# Point defects in crystals that contain niobium: maximum atomic spin moment and density of states near the Fermi level

I ran LDA calculations in VASP for 6 point defects in crystals that contain niobium. The table gives their maximum atomic spin moment and density of states near the Fermi level. I took structures that had already been relaxed with PBE+D3(BJ).

<table>
<tr><th>crystal</th><th>crystal structure</th><th>defect</th><th>max. spin moment of an atom (μB)</th><th>DOS within 0.4 eV of the Fermi level (states/eV per atom)</th></tr>
<tr><td>NbVW2S8</td><td>Pmm2</td><td>V-on-W antisite (site 2 of 2), cell of 24 atoms</td><td>0.00</td><td>0.508</td></tr>
<tr><td>NbWSe2S2</td><td>P3m1</td><td>Cr-doped, cell of 24 atoms</td><td>0.01</td><td>0.361</td></tr>
<tr><td>NbVSnS6</td><td>Cm</td><td>S vacancy (next to 2 Nb and 1 Sn), cell of 26 atoms</td><td>0.36</td><td>0.504</td></tr>
<tr><td>NbWS4</td><td>P-6m2</td><td>Cr-doped, cell of 24 atoms</td><td>0.39</td><td>0.325</td></tr>
<tr><td>Nb2W2Se3S5</td><td>P3m1</td><td>25% V</td><td>0.55</td><td>0.452</td></tr>
<tr><td>NbVSe4</td><td>P-6m2</td><td>Nb vacancy, cell of 23 atoms</td><td>0.55</td><td>0.630</td></tr>
</table>

There is no clear link between maximum atomic spin moment and density of states near the Fermi level among these crystals. The density of states near the Fermi level ranges from 0.325 states/eV per atom for Cr-doped NbWS4 to 0.630 states/eV per atom for the Nb vacancy in NbVSe4. The 3 crystals that contain vanadium have a mean density of states near the Fermi level of 0.547 states/eV per atom. The others average 0.379 states/eV per atom.